Listed here are the formation energy and lattice parameter a of 10 crystals of space group P3m1 that contain arsenic, each value calculated with HSE06 in the unnamed code.

```
crystal      formation energy (eV/atom)   a (Å)
AlIn5Sb3As3                       -0.28  4.4257
LaZnAuAs2                         -0.83  4.3328
GaIn2SbAs2                        -0.27  4.3256
Al2GaSbAs2                        -0.43  4.1335
AlIn3As3N                         -0.14  4.0401
Al2Ga4As3P3                       -0.53  3.9307
AlIn5As3N3                         0.03  3.8386
AlGa3As3N                         -0.25  3.8253
GaB2SbAs2                          0.05  3.6900
AlB3As3N                           0.29  3.3261
```

No crystal here has a lattice parameter a above that of AlIn5Sb3As3 (4.4257 Å) or below that of AlB3As3N (3.3261 Å). I find that a larger lattice parameter a usually goes with a lower formation energy here.

One deviation concerns GaIn2SbAs2 and Al2Ga4As3P3: with 4.3256 Å against 3.9307 Å, GaIn2SbAs2 has the larger lattice parameter a, yet its formation energy, -0.27 eV/atom, is higher than the -0.53 eV/atom of Al2Ga4As3P3. With a lattice parameter a of 4.3328 Å for LaZnAuAs2 and 4.3256 Å for GaIn2SbAs2, the two are close in lattice parameter a. Their formation energy, however, is -0.83 eV/atom and -0.27 eV/atom.